For 11 films with (11-20) faces that contain tellurium, the surface energy, minimum direct gap and ionisation energy were calculated with VASP 6.6.1 at the HSE06 level. The results are given in the table.

```
crystal             crystal structure    film  surface energy (J/m²)  minimum direct gap (eV)  ionisation energy (eV)
SrGeTeO6(11-20)                  P312  10.2 Å                   1.18                    3.658                     8.0
Mg2CdHgTe4(11-20)                P3m1  11.4 Å                   0.23                    2.130                     5.8
ZnInAsTe(11-20)                   R3m  10.7 Å                   0.42                    1.518                     5.5
Zn4CdTeSe4(11-20)                 R3m   4.1 Å                   0.19                    3.249                     6.3
Zn2Cd3Te3S2(11-20)                R3m   8.5 Å                   0.15                    2.362                     6.0
GaBiTeO6(11-20)                  P312  10.4 Å                   1.07                    3.666                     7.9
ZnAlSbTe(11-20)                   R3m   8.7 Å                   0.44                    2.350                     5.5
ZnTe(11-20)                    P6_422  11.4 Å                   0.33                    1.190                     5.3
Mg2Zn3TeSe4(11-20)                R3m   8.2 Å                   0.31                    2.956                     6.3
Zn2BeTeSe2(11-20)                P3m1   9.9 Å                   0.37                    2.865                     6.1
Ge2TeSe(11-20)                    R3m   8.2 Å                   0.21                    1.391                     5.2
```

- Of all entries, SrGeTeO6(11-20) has the highest ionisation energy and Ge2TeSe(11-20) the lowest, with 8.0 eV and 5.2 eV respectively.
- The minimum direct gap and the ionisation energy are found to rise together in most cases.
- A departure from this tendency is seen for GaBiTeO6(11-20) and SrGeTeO6(11-20). Although the minimum direct gap of GaBiTeO6(11-20) (3.666 eV) is larger than that of SrGeTeO6(11-20) (3.658 eV), its ionisation energy is lower, at 7.9 eV against 8.0 eV.